Listed: 9 films that contain rhodium, with their mean nearest-neighbour distance and surface energy from PET-OMAD-S calculations in UPET.

| crystal | crystal structure | film | mean nearest-neighbour distance (Å) | surface energy (J/m²) |
|---|---|---|---|---|
| RhTe2(100) | Pnnm | 13.5 Å | 2.585 | 1.0 |
| RhPbBi(010) | Ima2 | 13.4 Å | 2.766 | 0.5 |
| Rh2Sn(100) | Pnma | 11.0 Å | 2.599 | 1.7 |
| PtRh(11-20) | R-3m | 9.5 Å | 2.629 | 2.4 |
| TiAlCoRh(110) | P4mm | 8.5 Å | 2.458 | 1.8 |
| BaRh2As2(101) | I4/mmm | 3.8 Å | 2.543 | 1.0 |
| TiRh2W(110) | P4/mmm | 7.9 Å | 2.553 | 2.5 |
| AlRh(110) | CsCl type | 8.5 Å | 2.526 | 1.9 |
| RhGe(001) | Pnma | 12.9 Å | 2.427 | 1.7 |

Surface energy and mean nearest-neighbour distance appear unrelated in these data. Surface energy: maximum 2.5 J/m² (TiRh2W(110)), minimum 0.5 J/m² (RhPbBi(010)).